### Calculated Debye temperature, Young's modulus, volume per atom and Poisson's ratio for crystals that contain nickel

This table lists the Debye temperature, Young's modulus, volume per atom and Poisson's ratio of 16 crystals that contain nickel. We calculate all values with MACE-MPA-0 in MACE 0.3.16.

| crystal | elastic Debye temperature (K) | Young's modulus (GPa) | volume per atom (Å³) | Poisson's ratio |
|---|---|---|---|---|
| MnCo3Ni3Pt (P-4m2) | 450 | 257.4 | 11.8 | 0.268 |
| Ti4Ni2PdPtSi4 (Pm) | 473 | 215.7 | 14.1 | 0.284 |
| Co2NiRuSi8 (R3m) | 398 | 113.2 | 13.6 | 0.390 |
| FeCoNi6 (P4/mmm) | 518 | 272.4 | 11.1 | 0.289 |
| FeNi2Pd (I4/mmm) | 420 | 209.2 | 12.4 | 0.311 |
| NiCu2Ir (P3m1) | 346 | 193.1 | 12.6 | 0.335 |
| Al2Ni2Cu3Ag3 (Pm) | 300 | 101.2 | 14.3 | 0.342 |
| GdCo3Ni2 (Cmmm) | 368 | 167.0 | 13.9 | 0.322 |
| NiPdSi (P3m1) | 318 | 110.1 | 13.5 | 0.370 |
| YNiBi (half-Heusler) | 286 | 131.4 | 22.9 | 0.275 |
| Ni4SiGe3 (I4mm) | 336 | 116.7 | 12.8 | 0.362 |
| Ni3Tc (Cu3Au type) | 398 | 188.6 | 12.0 | 0.341 |
| VNiPt (P4/mmm) | 190 | 61.3 | 15.2 | 0.431 |
| Ni2SiGe (P2_1/m) | 435 | 172.5 | 12.9 | 0.308 |
| Al3NiRhIr (P3m1) | 393 | 188.1 | 13.3 | 0.344 |
| BeCoNiGe (F-43m) | 441 | 177.2 | 10.5 | 0.351 |

As a rule, though not without exceptions, the volume per atom is smaller where the Debye temperature is higher. Ti4Ni2PdPtSi4 and NiCu2Ir run against this tendency: Ti4Ni2PdPtSi4 has the higher Debye temperature (473 K against 346 K), yet its volume per atom is larger (14.1 Å³ against 12.6 Å³). The table's largest volume per atom belongs to YNiBi (22.9 Å³), its smallest to BeCoNiGe (10.5 Å³).